## Volume per atom and density of crystals that contain oxygen

The table lists the volume per atom and density of 11 crystals that contain oxygen, calculated with PET-MAD-S 1.6 in UPET 0.3.1. The mean atomic mass is not a calculated result but follows from the formula.

| crystal | structure | volume per atom (Å³) | density (g/cm³) | mean atomic mass (u) |
|---|---|---|---|---|
| LaTa2AgO7 | I-4m2 | 14.7 | 7.400 | 65.52 |
| ZrHfO4 | I4_1/a | 11.2 | 8.241 | 55.62 |
| Ba3SrNb2O9 | P-3m1 | 15.7 | 5.864 | 55.29 |
| TaVCdO6 | P-1 | 12.5 | 6.478 | 48.92 |
| Sr3TiMoO8 | R3m | 15.0 | 4.539 | 41.13 |
| ZnO | P6_3mc | 11.8 | 5.728 | 40.69 |
| SrCaZrTiO6 | F-43m | 12.8 | 4.704 | 36.28 |
| MgZnO2 | C2/m | 9.5 | 5.304 | 30.42 |
| TiO2 | Pbcn | 10.2 | 4.325 | 26.62 |
| Al2O3 | Pna2_1 | 9.0 | 3.765 | 20.39 |
| Li2O | Pn-3m | 11.8 | 1.405 | 9.96 |

In this set, the density is highest for ZrHfO4 (8.241 g/cm³) and lowest for Li2O (1.405 g/cm³). Crystals with a higher mean atomic mass tend to have a higher density as well. Compare Sr3TiMoO8 and MgZnO2: Sr3TiMoO8 has the higher mean atomic mass, 41.13 u against 30.42 u, yet its density of 4.539 g/cm³ is lower than the 5.304 g/cm³ found for MgZnO2. Despite heavier atoms, Sr3TiMoO8 is less dense than MgZnO2. Each atom takes up 15.0 Å³, against 9.5 Å³, and that accounts for the difference.